### Mean nearest-neighbour distance and minimum optical phonon frequency of crystals of four elements

We calculate the mean nearest-neighbour distance and minimum optical phonon frequency of 13 crystals of four elements. We use r2SCAN and run the calculations in the unnamed plane-wave code. The table below shows the results. The formula fixes the mean atomic mass. The calculations do not produce it.

```
crystal             mean nearest-neighbour distance (Å)  mean atomic mass (u)  min. optical phonon at Γ (cm⁻¹)
BaSn2PbO6 (Amm2)                                 2.1656                 67.79                              -26
Ga2Cu2Se3S (C2)                                  2.3366                 66.94                               67
CaHgSO (P6_3mc)                                  2.3065                 72.18                               10
Sr2ZrNbO6 (P4/mmm)                               2.2013                 45.54                               49
Ba2ZrPbO6 (Fm-3m)                                2.2742                 66.91                              -79
HfWCN (P3m1)                                     2.2127                 97.09                              119
Al2In2SbP3 (Amm2)                                2.4710                 62.29                               55
KMg2GaS4 (I-42m)                                 2.4210                 35.71                              100
Cd2Ag3BiO6 (C2/m)                                2.1161                 71.12                               37
Ge2Bi2Te4Se (Cm)                                 2.8003                128.07                              -58
TaAlNiIr (P4mm)                                  2.5615                114.71                              127
CaCoNiSi2 (I-4m2)                                2.4271                 42.77                              202
ZnCdSn2O4 (P4/mmm)                               2.3846                 59.90                             -363
```

The minimum optical phonon frequency neither rises nor falls in any clear way with the mean nearest-neighbour distance here. The minimum optical phonon frequency of CaCoNiSi2 is 202 cm⁻¹. This is the highest value here. The lowest value belongs to ZnCdSn2O4, at -363 cm⁻¹.

Look for negative values in the phonon frequencies. Each one stands for an imaginary frequency, and any imaginary frequency tells us the structure is unstable in this form. Keep in mind that calculations of this kind cannot tell us whether every crystal here can be made. Some are only known on paper.